Table of formation energy and mean nearest-neighbour distance for crystals of three elements

The values below were calculated, not measured. They cover formation energy and mean nearest-neighbour distance for 8 crystals of three elements and were obtained with MACE-MPA-0+D3(BJ) in MACE 0.3.16. The mean atomic mass was derived from the formula alone.

```
crystal  structure  formation energy (eV/atom)  mean nearest-neighbour distance (Å)  mean atomic mass (u)
P8Se11S         P1                     -0.0116                                 2.28                    57
AlInP2       F-43m                     -0.3492                                 2.42                    51
LiH2N     P4_2/ncm                     -0.6377                                 1.30                     6
YSiTe3       P-31m                     -0.7449                                 2.60                   100
W2SeS3        P2/m                     -0.8572                                 2.43                    90
GaIn3O6         R3                     -1.8534                                 2.06                    51
HfTiO4        C2/m                     -3.4768                                 1.97                    48
Ce2ZrO6      P-3m1                     -3.6234                                 2.27                    52
```

On the whole, a larger mean nearest-neighbour distance went with a higher mean atomic mass in this table. AlInP2 and Ce2ZrO6 did not fit the tendency. AlInP2 had the larger mean nearest-neighbour distance, 2.42 Å against 2.27 Å, and still the lower mean atomic mass, 51 u against 52 u. In mean nearest-neighbour distance, the table spanned 1.30 Å (LiH2N) to 2.60 Å (YSiTe3). Although AlInP2 and W2SeS3 were close in mean nearest-neighbour distance (2.42 Å, 2.43 Å), their mean atomic mass was not: 51 u for AlInP2, 90 u for W2SeS3.